**Density of states near the Fermi level, work function and net spin moment per atom in films that contain palladium**

The values in the following table are the density of states near the Fermi level, work function and net spin moment per atom of 13 films that contain palladium. I obtained them from PBEsol calculations carried out in GPAW.

| crystal | crystal structure | film | DOS within 0.2 eV of the Fermi level (states/eV per atom) | work function (eV) | net moment per atom (μB) |
|---|---|---|---|---|---|
| NiPd(11-20) | R-3m | 4.0 Å | 1.811 | 4.8 | 0.593 |
| Ni2Pd(010) | Immm | 8.8 Å | 1.653 | 5.1 | 0.609 |
| Ni5Pd(001) | P2/m | 12.2 Å | 1.748 | 5.2 | 0.632 |
| CrPdSb2(10-10) | P-3m1 | 7.1 Å | 0.555 | 4.7 | 0.770 |
| CoNiPd(110) | I4mm | 3.7 Å | 1.372 | 5.0 | 1.038 |
| Co2PdIr(001) | – | 9 Å, Ir at the surface | 1.409 | 5.5 | 1.086 |
| CoPd(001) | – | 9 Å, Pd at the surface | 1.272 | 4.9 | 1.137 |
| FeNi2Pd(100) | I4/mmm | 3.6 Å | 1.184 | 4.9 | 1.204 |
| Co2Pd(110) | – | 7 Å, Pd at the surface | 1.076 | 4.9 | 1.315 |
| Co4PdIr(110) | – | 7 Å, Ir at the surface | 1.281 | 5.1 | 1.380 |
| FeCo2Pd2(001) | C2/m | 10.4 Å | 0.946 | 4.8 | 1.434 |
| FePd(11-20) | R-3m | 8.0 Å | 0.856 | 4.6 | 1.653 |
| Mn2PdPt(110) | Pmmm | 8.9 Å | 0.466 | 4.7 | 2.205 |

- I see a general tendency for the work function to be larger in crystals whose density of states near the Fermi level is higher.
- The work function of NiPd(11-20) is smaller than that of Co4PdIr(110) (4.8 eV against 5.1 eV), even though NiPd(11-20) has the higher density of states near the Fermi level (1.811 states/eV per atom against 1.281 states/eV per atom).
- Taking only the 3 crystals that contain iron, I get a mean work function of 4.8 eV. For the rest the mean is 5.0 eV.
- Of the crystals listed, Co2PdIr(001) has the largest work function, 5.5 eV, and FePd(11-20) the smallest, 4.6 eV.